Calculated values (PBE, GPAW) of the maximum gap near the Fermi level and substitution energy are tabulated for 8 arsenic-doped crystals that contain phosphorus.

| crystal | crystal structure | defect | max. gap near the Fermi level (eV) | substitution energy (eV) |
|---|---|---|---|---|
| AlIn2P3 | P3m1 | As-doped, cell of 24 atoms | 0.92 | 0.1 |
| P | – | As-doped, sheet, cell of 32 atoms | 0.93 | 0.1 |
| AlP | zinc blende | As-doped, cell of 32 atoms | 1.55 | 0.3 |
| AlIn5P6 | Pm | As-doped, cell of 24 atoms | 0.63 | 0.1 |
| InP | zinc blende | As-doped, cell of 32 atoms | 0.41 | 0.1 |
| BP | wurtzite | As-doped, cell of 36 atoms | 1.09 | 0.9 |
| NaGe3P3 | Pmc2_1 | As-doped, cell of 28 atoms | 1.07 | 0.1 |
| SiP | – | As-doped, sheet, cell of 36 atoms | 1.85 | 0.2 |

A tendency is seen for the substitution energy to be higher in crystals whose maximum gap near the Fermi level is larger. As-doped SiP and As-doped BP run against this. As-doped SiP has the larger maximum gap near the Fermi level (1.85 eV against 1.09 eV), but its substitution energy, 0.2 eV, is lower than the 0.9 eV of As-doped BP. As-doped SiP has the largest maximum gap near the Fermi level (1.85 eV) and As-doped InP the smallest maximum gap near the Fermi level (0.41 eV).

The defects are neutral, and their energies are for atoms exchanged with the pure elements.